Density of states near the Fermi level, mean nearest-neighbour distance and formation energy of crystals that contain carbon

For 12 crystals that contain carbon, the density of states near the Fermi level, mean nearest-neighbour distance and formation energy below were computed with LDA using ABINIT. The column of mean atomic mass is taken from the formula alone.

| crystal | structure | mean atomic mass (u) | DOS within 0.2 eV of the Fermi level (states/eV per atom) | mean nearest-neighbour distance (Å) | formation energy (eV/atom) |
|---|---|---|---|---|---|
| Si5C | P3m1 | 25.41 | 0.13 | 2.11 | 0.2652 |
| In2CO | P-6m2 | 64.41 | 0.12 | 2.21 | -0.1848 |
| Ga2CO | P-6m2 | 41.86 | 0.08 | 1.99 | -0.5021 |
| ZrVC2 | P4/mmm | 41.55 | 0.46 | 2.18 | -0.5139 |
| NbC | rock salt | 52.46 | 0.36 | 2.21 | -0.6352 |
| HfTa2C3 | I4/mmm | 96.07 | 0.28 | 2.21 | -0.8515 |
| HfTi2C3 | I4/mmm | 51.71 | 0.14 | 2.12 | -0.9449 |
| HfTiC2 | P4/mmm | 62.59 | 0.15 | 2.21 | -0.9554 |
| Ti2TaC2N | P-3m1 | 52.45 | 0.34 | 2.13 | -1.3276 |
| Zr2TaC2N | P-3m1 | 66.90 | 0.28 | 2.25 | -1.3356 |
| Hf2TaC2N | P-3m1 | 95.99 | 0.24 | 2.23 | -1.4123 |
| Sc2CO | P-6m2 | 29.48 | 0.09 | 2.15 | -1.9700 |

The largest mean nearest-neighbour distance belongs to Zr2TaC2N (2.25 Å), the smallest to Ga2CO (1.99 Å). Crystals with a higher mean atomic mass mostly have a larger mean nearest-neighbour distance as well. Ga2CO goes against this: its mean atomic mass is higher than that of Sc2CO (41.86 u against 29.48 u), yet its mean nearest-neighbour distance is smaller (1.99 Å against 2.15 Å). For Ti2TaC2N 2.13 Å, Zr2TaC2N 2.25 Å, Hf2TaC2N 2.23 Å, where only one element changes down its group, the mean nearest-neighbour distance follows no single direction.